## Electron affinity, surface energy and ionisation energy computed for films that contain gallium

The table below lists the electron affinity, surface energy and ionisation energy of 9 films that contain gallium, calculated with PBE in VASP 6.6.1.

| crystal | crystal structure | film | electron affinity (eV) | surface energy (J/m²) | ionisation energy (eV) |
|---|---|---|---|---|---|
| TaGaC2(11-20) | R3m | 5.2 Å | 3.88 | 2.0 | 3.95 |
| AlGaBiAs(11-20) | R3m | 8.6 Å | 3.93 | 0.3 | 4.54 |
| AlGaInN3(11-20) | P3m1 | 8.2 Å | 4.35 | 1.4 | 5.22 |
| GaAlAs2(100) | C2 | 8.1 Å | 4.05 | 0.6 | 5.17 |
| GaAlP2(11-20) | R3m | 11.7 Å | 4.30 | 0.8 | 5.53 |
| GaInN2(010) | Cm | 6.8 Å | 4.65 | 1.3 | 5.49 |
| GaPSe4(100) | I-4 | 9.0 Å | 4.58 | 0.3 | 5.83 |
| GaInAs2(010) | Cm | 4.2 Å | 3.67 | 0.4 | 5.15 |
| GaBi(110) | zinc blende | 9.1 Å | 3.97 | 0.3 | 4.05 |

The largest electron affinity in the table belongs to GaInN2(010), with 4.65 eV. The smallest belongs to GaInAs2(010), with 3.67 eV. The electron affinity and the ionisation energy tend to rise together: where the electron affinity is larger, the ionisation energy is usually higher too. The trend does not hold for every pair. GaBi(110) has the larger electron affinity (3.97 eV against 3.67 eV), yet its ionisation energy is lower than that of GaInAs2(010) (4.05 eV against 5.15 eV). The 3 crystals that contain arsenic have a mean electron affinity of 3.88 eV. The others have a mean of 4.29 eV.